The minimum direct gap and electron affinity of sheets that contain tellurium

Calculations with r2SCAN+D3(BJ) in VASP 6.6.1 give the minimum direct gap and electron affinity for each of the 8 sheets that contain tellurium in the table. The structures used here come from an earlier relaxation with PBE+D3(BJ).

```
crystal,form,minimum direct gap (eV),electron affinity (eV)
As2Te3,4 layers,0.578,4.334
Sb4Te4SeS,2 layers,0.590,4.231
GaGeTe,2 layers,0.834,4.047
Bi2TeSe2,2 layers,0.994,4.708
Sb2Te2S,single layer,1.099,4.185
Bi2Sb4Te3Se6,single layer,1.312,4.560
BiSbTeSe2,single layer,1.389,4.616
InTe,2 layers,1.469,3.965
```

Sorting the crystals by electron affinity leaves the minimum direct gap without any clear order, so the two appear unrelated in this set.